Calculated density of states near the Fermi level, layer spacing, energy above the bulk and mean nearest-neighbour distance of sheets that contain tellurium

The table lists the density of states near the Fermi level, layer spacing, energy above the bulk and mean nearest-neighbour distance of 7 sheets that contain tellurium, which I calculated with LDA in SIESTA.

| crystal | form | DOS within 0.2 eV of the Fermi level (states/eV per atom) | layer spacing (Å) | energy above the bulk (J/m²) | mean nearest-neighbour distance (Å) |
|---|---|---|---|---|---|
| ZrTeSe | 2 layers | 0.24 | 6.3161 | 0.30 | 2.7343 |
| TiPtTe2Se2 | 2 layers | 0.27 | 5.9938 | 0.38 | 2.5436 |
| HfTe2 | 5 layers | 0.29 | 6.5291 | 0.38 | 2.8453 |
| GeTeSe | 4 layers | 0.61 | 6.2517 | 0.39 | 2.6864 |
| NiTe | 2 layers | 0.71 | 6.5411 | 0.65 | 2.4737 |
| Pt2TeS | 3 layers | 0.52 | 6.4031 | 0.66 | 2.4640 |
| Ni2TeSe | 2 layers | 1.03 | 5.4902 | 0.75 | 2.3862 |

HfTe2 has the largest mean nearest-neighbour distance in the table (2.8453 Å), and Ni2TeSe has the smallest mean nearest-neighbour distance (2.3862 Å). Broadly, the mean nearest-neighbour distance falls as the energy above the bulk rises across the table, though not in every case. HfTe2 and ZrTeSe go against this. HfTe2 has the higher energy above the bulk of the two (0.38 J/m² against 0.30 J/m²), but its mean nearest-neighbour distance of 2.8453 Å is larger than the 2.7343 Å of ZrTeSe.